Table of electron affinity, ionisation energy and band gap for films that contain oxygen

Below are the electron affinity, ionisation energy and band gap of 7 films that contain oxygen. All values were calculated with HSEsol, using the unnamed plane-wave code. Before these calculations, the structures were relaxed with HSE06.

| crystal | crystal structure | film | electron affinity (eV) | ionisation energy (eV) | band gap (eV) |
|---|---|---|---|---|---|
| CuWO4(010) | P2/c | 16.6 Å | 6.512 | 9.2 | 2.684 |
| ZnGeO3(10-11) | R-3 | 12.4 Å | 4.692 | 8.2 | 3.537 |
| Sr2ScBiO6(11-20) | R-3 | 11.6 Å | 4.104 | 7.0 | 2.857 |
| SnPb3O6(11-20) | R-3 | 11.9 Å | 3.907 | 5.8 | 1.919 |
| ScHfTaO6(100) | P4_2nm | 7.2 Å | 3.772 | 8.8 | 4.996 |
| ZrGe2O6(11-20) | P-31m | 9.8 Å | 3.350 | 8.7 | 5.370 |
| YTaO4(110) | C2/c | 14.2 Å | 0.957 | 6.3 | 5.350 |

Crystals with a larger electron affinity mostly have a smaller band gap. An exception: ZnGeO3(10-11), with a larger electron affinity than SnPb3O6(11-20) (4.692 eV against 3.907 eV), has a band gap of 3.537 eV, which is larger than the 1.919 eV of SnPb3O6(11-20). The electron affinity ranges from 0.957 eV for YTaO4(110) to 6.512 eV for CuWO4(010).